The following table reports calculated distance to the site's neighbours, change in volume per atom and maximum gap near the Fermi level for 8 indium-doped crystals. The calculations were made with PBEsol, and VASP was used throughout.

```
crystal    crystal structure                      defect  mean distance to neighbours (Å)  change in volume (%)  max. gap near the Fermi level (eV)
Hf2SiSnO8              I-4m2  In-doped, cell of 48 atoms                           2.0000                  2.37                               3.027
PbF2                    Pnma  In-doped, cell of 24 atoms                           2.4142                 −1.07                               2.225
Mg2ZnO3                P-6m2  In-doped, cell of 48 atoms                           2.1462                  2.19                               1.591
AlP              zinc blende  In-doped, cell of 32 atoms                           2.5156                  1.29                               1.464
AlAs             zinc blende  In-doped, cell of 32 atoms                           2.6058                  1.25                               1.347
GeSnO4                  Cmmm  In-doped, cell of 24 atoms                           2.1143                  1.49                               1.076
Ga7As3P4                  R3  In-doped, cell of 28 atoms                           2.5474                  1.67                               1.073
Cd4TeSe3                P3m1  In-doped, cell of 32 atoms                           2.7738                  1.07                               0.232
```

The values of maximum gap near the Fermi level lie between 0.232 eV, found for In-doped Cd4TeSe3, and 3.027 eV, found for In-doped Hf2SiSnO8. Taken as a whole, the table shows a smaller maximum gap near the Fermi level for crystals whose distance to the site's neighbours is larger. An exception is found in In-doped PbF2 and In-doped GeSnO4. The distance to the site's neighbours of In-doped PbF2 is larger (2.4142 Å against 2.1143 Å), but its maximum gap near the Fermi level, at 2.225 eV, is larger than that of In-doped GeSnO4, at 1.076 eV.